### Table: band gaps for crystals of space group R32 that contain oxygen

In this table you will find 11 crystals of space group R32 that contain oxygen. I computed their band gaps with SCAN, running VASP. For the structures I relied on a prior relaxation with PBE, a separate method from the one behind these numbers. I have included the mean atomic mass, but it was not calculated in the same sense as the other columns. It comes from the formula alone.

```json
[
  {"crystal": "Al3GaO6", "band gap (eV)": 5.245, "mean atomic mass (u)": 25},
  {"crystal": "Ga3InB4O12", "band gap (eV)": 2.831, "mean atomic mass (u)": 28},
  {"crystal": "LaAl2BiO6", "band gap (eV)": 2.899, "mean atomic mass (u)": 50},
  {"crystal": "CaHfRu2O6", "band gap (eV)": 0.000, "mean atomic mass (u)": 52},
  {"crystal": "LaLuAl2O6", "band gap (eV)": 5.480, "mean atomic mass (u)": 46},
  {"crystal": "LiCuBi2O6", "band gap (eV)": 0.000, "mean atomic mass (u)": 58},
  {"crystal": "LiMnC2O6", "band gap (eV)": 0.000, "mean atomic mass (u)": 18},
  {"crystal": "CeAl2PbO6", "band gap (eV)": 0.500, "mean atomic mass (u)": 50},
  {"crystal": "LiVC2O6", "band gap (eV)": 0.000, "mean atomic mass (u)": 18},
  {"crystal": "LiFeC2O6", "band gap (eV)": 1.224, "mean atomic mass (u)": 18},
  {"crystal": "LaScAl2O6", "band gap (eV)": 4.212, "mean atomic mass (u)": 33}
]
```

In this set, the band gap and the mean atomic mass appear to vary independently of each other. If I average the band gap over the 5 crystals that contain aluminium, I get 3.667 eV. For the rest the mean is 0.676 eV.